**Crystals with the fluorite structure: calculated density, elastic constant C12, elastic constant C11 and lattice parameter a**

The table below lists the density, elastic constant C12, elastic constant C11 and lattice parameter a of 10 crystals with the fluorite structure. I calculated all values with r2SCAN in the unnamed plane-wave code.

```json
[
  {"crystal": "AgSn2", "density (g/cm³)": 7.515, "C12 (GPa)": 55, "C11 (GPa)": 78, "a (Å)": 6.73},
  {"crystal": "GaSn2", "density (g/cm³)": 6.382, "C12 (GPa)": 46, "C11 (GPa)": 54, "a (Å)": 6.84},
  {"crystal": "ZrSe2", "density (g/cm³)": 5.799, "C12 (GPa)": 46, "C11 (GPa)": 179, "a (Å)": 6.58},
  {"crystal": "LaH2", "density (g/cm³)": 5.146, "C12 (GPa)": 49, "C11 (GPa)": 94, "a (Å)": 5.67},
  {"crystal": "SiGe2", "density (g/cm³)": 4.978, "C12 (GPa)": 65, "C11 (GPa)": 62, "a (Å)": 6.14},
  {"crystal": "AlGa2", "density (g/cm³)": 4.766, "C12 (GPa)": 58, "C11 (GPa)": 66, "a (Å)": 6.14},
  {"crystal": "LiGa2", "density (g/cm³)": 4.749, "C12 (GPa)": 38, "C11 (GPa)": 49, "a (Å)": 5.89},
  {"crystal": "YH2", "density (g/cm³)": 4.292, "C12 (GPa)": 59, "C11 (GPa)": 136, "a (Å)": 5.20},
  {"crystal": "ZrS2", "density (g/cm³)": 4.213, "C12 (GPa)": 48, "C11 (GPa)": 238, "a (Å)": 6.26},
  {"crystal": "ScH2", "density (g/cm³)": 2.887, "C12 (GPa)": 61, "C11 (GPa)": 181, "a (Å)": 4.76}
]
```

As a tendency, the density and the lattice parameter a rise together in this table. The tendency does not hold for LaH2 and ZrS2. The density of LaH2 is 5.146 g/cm³ and that of ZrS2 is 4.213 g/cm³, but the lattice parameter a of LaH2, 5.67 Å, is smaller than the 6.26 Å of ZrS2. The series ScH2 4.76 Å, YH2 5.20 Å, LaH2 5.67 Å differs in a single element, taken from successive rows of one group, and the lattice parameter a grows from each member to the next. Compare YH2 with ZrS2. With 4.292 g/cm³ and 4.213 g/cm³, the two are almost alike in density, yet the lattice parameter a is 5.20 Å for YH2 and 6.26 Å for ZrS2.